Crystals of four elements: calculated density, band gap and volume per atom

All entries in the table below, the density, band gap and volume per atom of 13 crystals of four elements, are results of calculations with r2SCAN performed in VASP 6.6.1.

| crystal | density (g/cm³) | band gap (eV) | volume per atom (Å³) |
|---|---|---|---|
| Li2CdSnS4 (Pmn2_1) | 3.398 | 2.5 | 22.8 |
| MgZnFe2F10 (C2) | 3.784 | 2.0 | 12.3 |
| YScAl2N4 (Cm) | 4.605 | 1.5 | 11.0 |
| Ca3HfCrO7 (I4mm) | 5.047 | 0.0 | 12.7 |
| Mg4ZnSnO6 (P-3m1) | 5.060 | 0.5 | 10.3 |
| ZnGa2GeO6 (P-6m2) | 5.728 | 0.0 | 10.8 |
| AlGa2Cu3O6 (C2/m) | 5.907 | 1.6 | 10.6 |
| CsLaNi4As4 (C2/m) | 6.814 | 0.0 | 19.6 |
| Cd3SiGe2N6 (C2/m) | 7.692 | 1.0 | 10.7 |
| HfV4CN4 (R3m) | 8.001 | 0.0 | 9.3 |
| MnFeBi2O6 (R-3) | 8.692 | 0.0 | 11.9 |
| ZrHf2TaSi4 (Pmmm) | 8.964 | 0.0 | 17.2 |
| HfTaWC3 (I4mm) | 14.269 | 0.0 | 11.2 |

Of the crystals in the table, HfTaWC3 has the highest density, at 14.269 g/cm³, and Li2CdSnS4 the lowest, at 3.398 g/cm³. There is a general tendency for the band gap to be smaller where the density is higher. One exception is Cd3SiGe2N6: its density of 7.692 g/cm³ is higher than that of Ca3HfCrO7 (5.047 g/cm³), but its band gap, 1.0 eV, is larger than the 0.0 eV of Ca3HfCrO7. For the 4 crystals that contain hafnium, the density averages 9.070 g/cm³. The other crystals in the table average 5.742 g/cm³.